Calculations with Stillinger-Weber in LAMMPS 22 Jul 2025 provided the mean nearest-neighbour distance and surface energy of 8 films with (110) faces, which are listed in the table below.

| crystal | crystal structure | film | mean nearest-neighbour distance (Å) | surface energy (J/m²) |
|---|---|---|---|---|
| GaN(110) | zinc blende | 9.7 Å | 1.954 | 2.42 |
| Cd3SeS2(110) | Cmc2_1 | 12.6 Å | 2.544 | 0.86 |
| ZnTe(110) | zinc blende | 17.1 Å | 2.642 | 0.72 |
| CdS(110) | zinc blende | 12.6 Å | 2.527 | 0.92 |
| HgZnTe2(110) | I-42d | 11.1 Å | 2.684 | 0.56 |
| ZnSe(110) | zinc blende | 13.9 Å | 2.455 | 0.95 |
| HgTe(110) | zinc blende | 11.6 Å | 2.797 | 0.42 |
| HgS(110) | zinc blende | 8.4 Å | 2.537 | 0.66 |

Crystals with a larger mean nearest-neighbour distance tend to have a lower surface energy. The comparison of Cd3SeS2(110) with HgS(110) departs from the trend: the mean nearest-neighbour distance is 2.544 Å for Cd3SeS2(110) and 2.537 Å for HgS(110), but the surface energy is 0.86 J/m² and 0.66 J/m², so Cd3SeS2(110) has the higher value. Averaged over the 3 crystals that contain mercury, the surface energy is 0.55 J/m². For the remaining crystals the mean is 1.17 J/m².